**Results on density, mean nearest-neighbour distance and band gap for crystals that contain oxygen**

Calculations with LDA in SIESTA have now been completed for 13 crystals that contain oxygen, and the table presents the resulting density, mean nearest-neighbour distance and band gap.

| crystal | density (g/cm³) | mean nearest-neighbour distance (Å) | band gap (eV) |
|---|---|---|---|
| VWMo2SO7 (Cm) | 6.739 | 2.0122 | 0.000 |
| SrO2 (I4/mmm) | 5.023 | 1.8233 | 2.580 |
| YNbO4 (Cmmm) | 5.303 | 2.0096 | 2.179 |
| ZrO2 (Pca2_1) | 6.182 | 2.0584 | 3.792 |
| Ba2SnO4 (I4/mmm) | 6.776 | 2.2136 | 2.628 |
| MgGe2SnO4 (I4mm) | 4.955 | 2.0383 | 0.727 |
| ScTaSn2O6 (Pmm2) | 7.101 | 2.0024 | 1.600 |
| MgTi2O4 (spinel) | 4.162 | 1.9640 | 0.000 |
| Ba2HfGeO6 (P4/mmm) | 7.968 | 2.1255 | 1.511 |
| TiSi2O6 (C222) | 2.416 | 1.6344 | 4.343 |
| GeSb2O6 (P-31m) | 5.861 | 2.0613 | 1.228 |
| MgZn2CdO4 (R3m) | 5.541 | 1.9670 | 0.436 |
| Hf2CO (R-3m) | 13.702 | 2.2406 | 0.000 |

For the 3 entries that contain magnesium, the mean band gap amounts to 0.388 eV, as against 1.986 eV for the remainder. Within this set of crystals, the band gap gives no reliable indication of the density.

Band gaps obtained with LDA tend to be smaller than the corresponding measured gaps.